Below are 11 point defects in crystals that contain silicon with their density of states near the Fermi level and substitution energy. All values were calculated with LDA in CP2K.

```
crystal,crystal structure,defect,DOS within 0.4 eV of the Fermi level (states/eV per atom),substitution energy (eV)
TiCoNiSi6,I4mm,"Cu-doped, cell of 36 atoms",0.30,1.5
NiSi2,I4/mmm,"Mn-doped, −0.75% biaxial strain in the (001) plane, cell of 24 atoms",0.24,-0.2
SiGeSn2,P3m1,"Sb-doped, cell of 32 atoms",0.18,0.3
Si5C3,Pm,"Bi-doped, cell of 32 atoms",0.17,3.9
Si4GeC,P3m1,"P-doped, cell of 24 atoms",0.16,1.1
Si3Ge2C,P3m1,"Sn-doped, cell of 24 atoms",0.15,1.1
Si5Sn3,P3m1,"Mg-doped, cell of 32 atoms",0.14,1.2
Si2Ge3Sn5,R3m,"In-doped, cell of 30 atoms",0.12,0.3
Si3Ge2Sn,P3m1,"In-doped, cell of 24 atoms",0.10,0.3
Si3Ge4Sn,P3m1,"Al-doped, cell of 32 atoms",0.08,-0.3
Si2GeSn,P3m1,"C-doped, cell of 32 atoms",0.07,1.6
```

There is no obvious link between the substitution energy and the density of states near the Fermi level here.